**Calculated values of effective electron mass, effective hole mass and band gap across crystals that contain aluminium**

Each row of the table corresponds to one of 10 crystals that contain aluminium and gives its effective electron mass, effective hole mass and band gap. The values were calculated with revPBE using SIESTA 5.4.2. The calculations start from crystal structures that had previously been relaxed with PBEsol.

| crystal | structure | electron mass (mₑ) | hole mass (mₑ) | band gap (eV) |
|---|---|---|---|---|
| BaHfAl2O6 | I-42m | 1.681 | 1.0 | 3.526 |
| KAl2TlF8 | Cmmm | 0.766 | 1.5 | 5.297 |
| Sc2AlN3 | Cm | 0.590 | 0.4 | 1.379 |
| LaYAl2O6 | P4/mmm | 0.512 | 0.8 | 3.220 |
| LuYAl2O6 | P4/mmm | 0.459 | 0.7 | 3.057 |
| AlP | zinc blende | 0.333 | 0.3 | 1.623 |
| AlInP2 | R3m | 0.328 | 0.3 | 1.461 |
| Y2Sc2AlN5 | Cm | 0.278 | 0.5 | 0.459 |
| YSc2AlN4 | I-4m2 | 0.228 | 0.3 | 0.412 |
| AlGa4InN6 | Cm | 0.173 | 0.5 | 1.734 |

In general, the band gap follows the effective hole mass: where the effective hole mass is larger, the band gap is usually larger too. An example that runs the other way is Y2Sc2AlN5, whose effective hole mass of 0.5 mₑ is larger than the 0.3 mₑ of AlP, while its band gap, 0.459 eV, is smaller than the 1.623 eV found for AlP. Of all entries, KAl2TlF8 has the largest band gap, at 5.297 eV, while YSc2AlN4 has the smallest band gap, at 0.412 eV. The mean band gap is 0.750 eV among the 3 crystals that contain scandium and 2.845 eV among the rest. The band gaps in this data set were calculated with revPBE, which usually gives values smaller than those measured.